## Computed density and volume per atom of crystals of space group P2/m

We computed density and volume per atom with PBEsol in VASP 6.6.1 for 7 crystals of space group P2/m, and the table gives the results. Unlike the other columns, the mean atomic mass needs no calculation, since the formula fixes it.

```
crystal   density (g/cm³)  volume per atom (Å³)  mean atomic mass (u)
P                     3.6                  14.2                 30.97
MgGaF5                3.8                  11.9                 27.00
ZrTiSe4               5.5                  23.1                 75.83
InSe                  6.2                  25.8                 96.90
GeSb2Te4              6.4                  30.5                118.08
HfSi2N4               7.1                   9.8                 41.53
Bi                   10.4                  33.3                208.98
```

- As a rule, crystals with a higher density here also have a higher mean atomic mass, though not every pair follows it.
- The tendency does not hold for HfSi2N4 compared with InSe. Although the density of HfSi2N4 is higher, at 7.1 g/cm³ against 6.2 g/cm³, its mean atomic mass of 41.53 u is lower than the 96.90 u of InSe.
- Density depends on both mass and volume. For InSe the heavier atoms are outweighed by the larger volume per atom, 25.8 Å³ compared with 9.8 Å³ for HfSi2N4, so InSe ends up less dense.
- The density runs from 3.6 g/cm³ for P up to 10.4 g/cm³ for Bi.